Calculated density of states near the Fermi level and work function: films with (311) faces

The density of states near the Fermi level and work function in the following table are calculated values. They were obtained with r2SCAN in the unnamed code for 8 films with (311) faces.

| crystal | crystal structure | film | DOS within 0.2 eV of the Fermi level (states/eV per atom) | work function (eV) |
|---|---|---|---|---|
| Ag(311) | fcc | 9.8 Å | 0.27 | 4.119 |
| Ni9Si16Sn2(311) | – | 15 Å, Sn at the surface | 0.18 | 4.404 |
| Ni9Si16Ge2(311) | – | 15 Å, Ge at the surface | 0.18 | 4.761 |
| Al2Ni9Si16(311) | – | 15 Å, Al at the surface | 0.30 | 4.787 |
| NiSi2(311) | fluorite | 19.5 Å | 0.23 | 4.952 |
| Pd(311) | fcc | 8.2 Å | 1.98 | 4.985 |
| Ir(311) | fcc | 10.4 Å | 1.08 | 5.329 |
| Pt(311) | fcc | 5.9 Å | 1.07 | 5.985 |

With 5.985 eV, the work function of Pt(311) is the largest in this table. The work function of Ag(311), 4.119 eV, is the smallest. In most cases, the crystals whose work function is larger are also those whose density of states near the Fermi level is higher. Not every pair fits. Take Ni9Si16Ge2(311) (work function 4.761 eV, density of states near the Fermi level 0.18 states/eV per atom) and Ag(311) (work function 4.119 eV, density of states near the Fermi level 0.27 states/eV per atom): Ni9Si16Ge2(311) has the larger work function, yet its density of states near the Fermi level is lower. NiSi2(311) and Pd(311) have nearly the same work function (4.952 eV and 4.985 eV), but their density of states near the Fermi level differs clearly: 0.23 states/eV per atom against 1.98 states/eV per atom.